## Comparing band gap, Poisson's ratio and longitudinal speed of sound across crystals that contain phosphorus

For 9 crystals that contain phosphorus, the band gap, Poisson's ratio and longitudinal speed of sound were calculated with LDA. The calculations were done in VASP. The table shows the results. The mean atomic mass depends only on the chemical formula. It is therefore not a calculated property.

```
crystal	structure	band gap (eV)	mean atomic mass (u)	Poisson's ratio	longitudinal speed of sound (km/s)
HfRhP	half-Heusler	1.1	104.1	0.353	5.2
CsBa2PCl2	P-6m2	1.0	84.9	0.304	3.4
AlP	NiAs type	0.0	29.0	0.304	7.7
CsBa2PBr2	P-6m2	1.0	99.7	0.300	3.2
Al5SbAs2P2	I-4m2	0.8	46.8	0.276	6.1
AlGa3P2N2	Cmm2	0.0	40.8	0.273	6.9
Al3PN2	Imm2	0.0	23.3	0.271	9.3
Ga3SbAsP	P3m1	0.0	72.8	0.256	4.9
BP	zinc blende	1.2	20.9	0.136	11.4
```

The table spans values of the Poisson's ratio from 0.136 to 0.353. The top value is found for HfRhP. The bottom value is found for BP. The columns for Poisson's ratio and mean atomic mass show a trend. The mean atomic mass mostly increases as the Poisson's ratio increases. One exception can be seen when AlP is compared with Ga3SbAsP. AlP has the higher Poisson's ratio, 0.304 against 0.256. But its mean atomic mass is lower, 29.0 u against 72.8 u. A similar Poisson's ratio does not mean a similar mean atomic mass. AlP and CsBa2PBr2 show this with a Poisson's ratio of 0.304 and 0.300, but a mean atomic mass of 29.0 u and 99.7 u.

Calculations of this kind do not show whether all of these crystals can be made. Some of them exist only on paper.